A table of band gap and refractive index for crystals of three elements

I ran GAM calculations in VASP for 6 crystals of three elements, and the table below gives the band gap and refractive index that came out of them. Before these calculations, the structures were relaxed with r2SCAN. The mean atomic mass follows from the formula of each crystal and is not one of the calculated results.

| crystal | mean atomic mass (u) | band gap (eV) | long-wavelength refractive index |
|---|---|---|---|
| Ge3SnO8 (Immm) | 38.72 | 1.5 | 2.057 |
| YNbO4 (C2/m) | 40.97 | 3.3 | 2.067 |
| ScCuS2 (I-42d) | 43.16 | 1.3 | 2.727 |
| GaInF6 (R-3) | 37.32 | 4.9 | 1.496 |
| NbAlO4 (C2/m) | 30.65 | 3.5 | 2.032 |
| GeSnO4 (I4_1md) | 42.56 | 1.4 | 2.068 |

The refractive index and the band gap broadly run against each other here, so that a higher refractive index usually comes with a smaller band gap. Not every pair fits, though. YNbO4 has a refractive index of 2.067 and Ge3SnO8 one of 2.057, so YNbO4 is the one with the higher refractive index, and still its band gap of 3.3 eV is larger than the 1.5 eV of Ge3SnO8. The refractive index ranges from 1.496 for GaInF6 up to 2.727 for ScCuS2.